Point defects in crystals that contain selenium, gap between filled and empty levels and maximum atomic spin moment

Calculated values of the gap between filled and empty levels and maximum atomic spin moment follow for 7 point defects in crystals that contain selenium. The method is B3LYP, and the program is VASP 6.6.1. The geometries come from an earlier relaxation with r2SCAN.

```json
[
  {"crystal": "Ga2CuAgSe4", "crystal structure": "I-4", "defect": "Pd-doped, cell of 32 atoms", "gap between filled and empty levels (eV)": 1.28, "max. spin moment of an atom (μB)": 0.58},
  {"crystal": "Zn4CdTe4Se", "crystal structure": "Imm2", "defect": "Sb-doped, cell of 50 atoms", "gap between filled and empty levels (eV)": 1.34, "max. spin moment of an atom (μB)": 0.43},
  {"crystal": "ZnAlInSe4", "crystal structure": "I-4", "defect": "N-doped, cell of 35 atoms", "gap between filled and empty levels (eV)": 1.58, "max. spin moment of an atom (μB)": 0.55},
  {"crystal": "NbCu3Se4", "crystal structure": "P-43m", "defect": "Re-doped, cell of 32 atoms", "gap between filled and empty levels (eV)": 1.63, "max. spin moment of an atom (μB)": 1.31},
  {"crystal": "Tl3AsSe3", "crystal structure": "R3m", "defect": "Ti-doped, cell of 28 atoms", "gap between filled and empty levels (eV)": 1.64, "max. spin moment of an atom (μB)": 0.77},
  {"crystal": "Mg2SeS", "crystal structure": "P-4m2", "defect": "As-doped, cell of 32 atoms", "gap between filled and empty levels (eV)": 0.00, "max. spin moment of an atom (μB)": 0.33},
  {"crystal": "BaAg2SnSe4", "crystal structure": "I222", "defect": "Ag-on-Sn antisite, cell of 32 atoms", "gap between filled and empty levels (eV)": 0.91, "max. spin moment of an atom (μB)": 0.15}
]
```

The gap between filled and empty levels ranges from 0.00 eV for As-doped Mg2SeS to 1.64 eV for Ti-doped Tl3AsSe3. A larger maximum atomic spin moment generally goes with a larger gap between filled and empty levels. Compare Pd-doped Ga2CuAgSe4 with Sb-doped Zn4CdTe4Se: the maximum atomic spin moment is 0.58 μB and 0.43 μB, so Pd-doped Ga2CuAgSe4 has the larger maximum atomic spin moment. The gap between filled and empty levels of Pd-doped Ga2CuAgSe4 (1.28 eV) is nevertheless smaller than that of Sb-doped Zn4CdTe4Se (1.34 eV).